Fermi velocity and mean nearest-neighbour distance for a set of crystals that contain oxygen

This table contains 17 crystals that contain oxygen and their Fermi velocity and mean nearest-neighbour distance, each calculated with PBEsol in VASP.

```
crystal    structure  mean Fermi velocity (×10⁵ m/s)  mean nearest-neighbour distance (Å)
InCuSO           R3m                           3.505                                2.234
MgCrO2        P4/mmm                           2.772                                1.996
GdO      zinc blende                           1.683                                2.296
Hf2BO           R-3m                           6.557                                2.314
InAgO2          P3m1                           1.318                                2.103
FeNiO2        P4/mmm                           1.837                                2.080
TcO3       ReO3 type                           7.742                                1.860
AuBiSeO          R3m                           3.704                                2.478
RbO2          I4/mmm                           1.084                                1.805
HfTeO           P3m1                           3.288                                2.368
TiSnO2          R-3m                           4.439                                2.238
Ti2SiO          Cmmm                           3.489                                2.138
Pt2SeO        P4/mmm                           7.276                                2.427
LiO         P4_2/mmc                           4.417                                1.905
PdPtTeO         Pmm2                           1.998                                2.246
CuScO2        P4/mmm                           5.369                                2.024
CaO3            Pmm2                           5.667                                1.964
```

In these data, the mean nearest-neighbour distance gives no clear indication of the Fermi velocity. The Fermi velocity ranges from 1.084 ×10⁵ m/s for RbO2 to 7.742 ×10⁵ m/s for TcO3. The mean nearest-neighbour distance of GdO (2.296 Å) is close to that of Hf2BO (2.314 Å), whereas the Fermi velocity differs markedly, at 1.683 ×10⁵ m/s and 6.557 ×10⁵ m/s.